# Crystals of space group Pmm2, with computed density, formation energy and volume per atom

For 9 crystals of space group Pmm2, the density, formation energy and volume per atom were calculated with PBE, using Quantum ESPRESSO, and the results are collected in the following table.

| crystal | density (g/cm³) | formation energy (eV/atom) | volume per atom (Å³) |
|---|---|---|---|
| Ti3Mo5N8 | 7.691 | -0.8929 | 9.923 |
| CsAlSO | 3.755 | -1.5190 | 22.988 |
| Sr2ZrHfO6 | 6.205 | -3.3010 | 14.476 |
| TaNb2AlCN3 | 8.872 | -0.7952 | 10.476 |
| CaZr2PbO6 | 5.930 | -2.8143 | 14.722 |
| Nb3MoCN3 | 8.243 | -0.7175 | 10.795 |
| Ta3AlCN3 | 12.377 | -0.7742 | 10.462 |
| Ga4SbAsP2 | 4.710 | -0.2941 | 23.689 |
| Ta2NbAlCN3 | 10.626 | -0.8091 | 10.467 |

The volume per atom ranges from 9.923 Å³ for Ti3Mo5N8 to 23.689 Å³ for Ga4SbAsP2. On the whole, a larger volume per atom is accompanied by a lower density, though some exceptions occur. An exception to this is found in TaNb2AlCN3 and Ti3Mo5N8. The volume per atom of TaNb2AlCN3 is larger (10.476 Å³ against 9.923 Å³), yet its density is higher, at 8.872 g/cm³ compared with 7.691 g/cm³. It may be asked why TaNb2AlCN3 is denser than Ti3Mo5N8 despite its larger volume per atom. The answer lies in the mean atomic mass, which is 56 u for TaNb2AlCN3 and 46 u for Ti3Mo5N8. Density being mass per volume, the heavier atoms decide the comparison. For the 5 crystals that contain nitrogen, the volume per atom averages 10.425 Å³. The remaining crystals average 18.969 Å³. If TaNb2AlCN3 is compared with Ta3AlCN3, the values of volume per atom, 10.476 Å³ and 10.462 Å³, are seen to be close, while those of density, 8.872 g/cm³ and 12.377 g/cm³, are not.